**Data set: band gaps of crystals of space group R3m that contain nitrogen**

The data set covers 10 crystals of space group R3m that contain nitrogen. Their band gaps are computed values, from HSE06 calculations run in the unnamed plane-wave code. All structures were relaxed with r2SCAN in an earlier step, and were not relaxed again for these calculations. The column giving mean atomic mass is obtained from each formula and is not an outcome of the calculations.

| crystal | mean atomic mass (u) | band gap (eV) |
|---|---|---|
| AlBN2 | 16.5 | 4.5 |
| ScBN2 | 20.9 | 3.6 |
| AlGa3InN5 | 42.1 | 1.9 |
| YSc3InN5 | 40.9 | 1.5 |
| YSc2AlN4 | 32.7 | 1.2 |
| BSbN2 | 40.1 | 0.0 |
| In2AsN | 79.6 | 0.0 |
| Ti2GaN | 44.9 | 0.0 |
| Ti2AlN | 34.2 | 0.0 |
| Ti2InN | 56.1 | 0.0 |

Averaged over the 3 entries that contain boron, the band gap is 2.7 eV, compared with 0.7 eV for the rest. There is a broad tendency for a larger band gap to go with a lower mean atomic mass. One counter-example is AlGa3InN5, whose band gap of 1.9 eV is larger than the 0.0 eV of Ti2AlN. Even so, its mean atomic mass is higher, at 42.1 u compared with 34.2 u.